Elastic constant C33 and transverse speed of sound of crystals of space group P3m1

The table lists the elastic constant C33 and transverse speed of sound of 8 crystals of space group P3m1. All values were calculated with SevenNet-l3i5 in SevenNet.

| crystal | C33 (GPa) | transverse speed of sound (km/s) |
|---|---|---|
| Zn3CdSe2S2 | 110.53 | 2.1 |
| Co2RhIr | 480.22 | 2.7 |
| HfWC | 366.39 | 2.4 |
| Zn2Hg2SeS3 | 103.65 | 1.7 |
| Hg2SeS | 71.10 | 1.3 |
| AlBBiAs | 140.62 | 2.1 |
| TiTa2Nb5C4 | 381.16 | 3.0 |
| ZrHfAlN3 | 419.84 | 3.5 |

The highest transverse speed of sound in the table belongs to ZrHfAlN3 (3.5 km/s). The lowest transverse speed of sound belongs to Hg2SeS (1.3 km/s). Transverse speed of sound and elastic constant C33 mostly rise together. A higher transverse speed of sound usually comes with a higher elastic constant C33.

An exception is TiTa2Nb5C4. Its transverse speed of sound of 3.0 km/s is higher than the 2.7 km/s of Co2RhIr. Its elastic constant C33 of 381.16 GPa is lower than the 480.22 GPa of Co2RhIr. On average, the transverse speed of sound is 1.7 km/s for the 3 crystals that contain selenium. For the rest, it is 2.7 km/s.